## Calculated volume per atom and refractive index of crystals of space group Pmm2

Calculations with PBE, run in VASP 6.6.1, provide the volume per atom and refractive index of the 16 crystals of space group Pmm2 below.

\begin{tabular}{lrr}
\hline
crystal & volume per atom (Å³) & long-wavelength refractive index \\
\hline
ScTaPb2O6 & 14.2 & 2.48 \\
SrTi2PbO6 & 13.9 & 2.32 \\
ZrTiSnPbO6 & 14.4 & 2.48 \\
Al3GaAs2P2 & 22.2 & 3.09 \\
Sr2ScTaO6 & 13.7 & 2.18 \\
CaCdAsBr & 36.5 & 2.39 \\
Ba2ScTaO6 & 14.5 & 2.23 \\
YScIn2N4 & 13.1 & 3.09 \\
KLaTi2O6 & 12.3 & 2.46 \\
Al2InP3 & 22.5 & 3.00 \\
CsRbNa4B2O6 & 14.7 & 1.65 \\
Ba2TaBiO6 & 18.3 & 2.15 \\
Ca2ScTaO6 & 13.5 & 2.10 \\
Cs2TaNbO6 & 18.6 & 2.00 \\
CaTi2PbO6 & 13.6 & 2.30 \\
Mg2ScTaO6 & 14.1 & 1.92 \\
\hline
\end{tabular}

In the series Mg2ScTaO6 1.92, Ca2ScTaO6 2.10, Sr2ScTaO6 2.18, Ba2ScTaO6 2.23, one element moves down its group of the periodic table, and the refractive index rises at each step. The table reveals no clear link between the refractive index and the volume per atom.